### Crystals that contain chlorine: band gaps

Calculations with PBEsol in FLEUR MaX-R8.1 give the band gaps of the 11 crystals that contain chlorine shown in the table. All structures are those obtained by prior relaxation with PBE. Unlike the other quantities, the mean atomic mass is taken from the formula rather than calculated.

```
crystal	structure	band gap (eV)	mean atomic mass (u)
CuAgCl2	P4/mmm	0.0	60.58
LiNiClO6	P312	1.1	21.90
Cs2AgSbCl6	Fm-3m	1.3	70.81
CsRbPtCl6	F-43m	1.9	69.57
Cs6Cl4O	R-3c	2.0	86.84
Tl3BrCl2	P-6m2	2.1	127.32
CaHCl	P4/nmm	3.8	25.51
CsBaBr2Cl	P4/mmm	4.1	93.10
Cs5RbCl6	P2/m	4.8	80.23
KCl	rock salt	4.9	37.27
SrCl2	fluorite	5.0	52.84
```

Across the table, mean atomic mass does not follow band gap in any evident way. The band gap ranges from 0.0 eV for CuAgCl2 to 5.0 eV for SrCl2.